I calculated the change in volume per atom and distance to the site's neighbours of 9 point defects in crystals that contain sulfur with LDA, running CP2K 2026.2, and set out the values in the table below.

```
crystal	crystal structure	defect	change in volume (%)	mean distance to neighbours (Å)
MoTeS	P6_3mc	25% N	-3.849	2.0287
TeS3	Im-3m	Se-doped, cell of 32 atoms	-1.381	2.6035
Zn3Hg3Te5S	P3m1	16.7% Cu	-1.241	2.5656
Bi2S2O	P4/nmm	12.5% Sb	-0.953	2.2250
Bi2Te2S	R-3m	14.3% Si	-0.895	2.9126
TiSnS4	P-3m1	6.25% Cl	-0.431	2.6796
Bi3Te2S	P-3m1	Sn-doped, cell of 36 atoms	-0.362	3.0894
SbSBr	Pnma	Te-doped, cell of 24 atoms	0.586	2.9821
Sn2S3	Pnma	12.5% Bi	2.194	2.7403
```

On the whole, crystals with a larger distance to the site's neighbours also have a larger change in volume per atom, although the rule is not without exceptions. I note an exception in Se-doped TeS3 and Bi2S2O with 12.5% Sb. Although Se-doped TeS3 has a larger distance to the site's neighbours (2.6035 Å) than Bi2S2O with 12.5% Sb (2.2250 Å), its change in volume per atom of -1.381 % is smaller than the -0.953 % found for Bi2S2O with 12.5% Sb. The 5 crystals that contain tellurium have a mean change in volume per atom of -1.546 %, the others one of 0.349 %.